The table holds 13 crystals of space group I4/mmm that contain silicon. It lists their density and net spin moment per atom. The unnamed code was used to compute these with PBEsol. Unlike the other values, the mean atomic mass is not computed. It comes from the formula alone.

```
crystal,density (g/cm³),net moment per atom (μB),mean atomic mass (u)
ErPt2Si2,12.17,0.5,123
DyCo2Si2,7.92,1.0,67
FeSiGe,6.63,0.0,52
Fe2Si,7.45,0.8,47
BaMn2Si2,5.21,0.0,61
DyFe2Si2,7.65,1.1,66
SmMn2Si2,6.72,1.8,63
DyMn2Si2,7.25,1.6,66
CePd2Si2,7.96,0.1,82
MnRh2Si,9.30,1.1,72
GdPt2Si2,11.85,1.4,121
DyNi2Si2,7.70,1.0,67
CeRu2Si2,7.99,0.1,80
```

ErPt2Si2 has the highest density in the table, at 12.17 g/cm³. BaMn2Si2 has the lowest, at 5.21 g/cm³. Crystals with a higher density mostly have a higher mean atomic mass as well. This is a tendency, not a strict rule. Compare Fe2Si with BaMn2Si2. The density is higher for Fe2Si, at 7.45 g/cm³ against 5.21 g/cm³. The mean atomic mass of Fe2Si, 47 u, is nevertheless lower than that of BaMn2Si2, 61 u. Why is BaMn2Si2 less dense than Fe2Si despite its heavier atoms? The answer is the volume per atom. It is 19.346 Å³ for BaMn2Si2 and 10.383 Å³ for Fe2Si. Density is the mean atomic mass over this volume. The volume difference is the whole reason. MnRh2Si and CePd2Si2 are also an exception. MnRh2Si has the higher density, with 9.30 g/cm³ against 7.96 g/cm³. Yet its mean atomic mass is lower, with 72 u against 82 u. The volume per atom of CePd2Si2 is 17.060 Å³. For MnRh2Si it is 12.887 Å³. Density equals mean atomic mass divided by volume per atom. The larger volume outweighs the heavier atoms of CePd2Si2. This is why CePd2Si2 is less dense than MnRh2Si.